Calculations with PBEsol in VASP give the defect formation energy and maximum gap near the Fermi level for the 10 hydrogen interstitials in the table below.

| crystal | crystal structure | defect | defect formation energy (eV) | max. gap near the Fermi level (eV) |
|---|---|---|---|---|
| Li2TaNbO6 | R3 | H interstitial, cell of 41 atoms | 0.9 | 3.21 |
| BaSb2O6 | P-31m | H interstitial, cell of 28 atoms | 1.1 | 2.82 |
| KH | rock salt | H interstitial, cell of 33 atoms | 1.7 | 2.32 |
| ZnBeSe2 | R3m | H interstitial, cell of 29 atoms | 2.0 | 1.56 |
| SiSn3C4 | P-43m | H interstitial, cell of 33 atoms | 2.1 | 1.49 |
| NiF2 | rutile | H interstitial, cell of 25 atoms | 1.1 | 0.94 |
| Li2PdH4 | I4/mmm | H interstitial, cell of 29 atoms | 0.9 | 0.93 |
| K2NiF4 | I4/mmm | H interstitial, cell of 29 atoms | 1.6 | 0.85 |
| Rb2MnTe2 | Ibam | H interstitial, cell of 31 atoms | 0.5 | 0.78 |
| CdSe | wurtzite | H interstitial, cell of 37 atoms | 1.6 | 0.50 |

The maximum gap near the Fermi level is largest for the H interstitial in Li2TaNbO6, at 3.21 eV, and smallest for the H interstitial in CdSe, at 0.50 eV. We find no clear connection between the defect formation energy and the maximum gap near the Fermi level of these crystals.

We consider neutral defects only, with energies for atoms exchanged with the pure elements.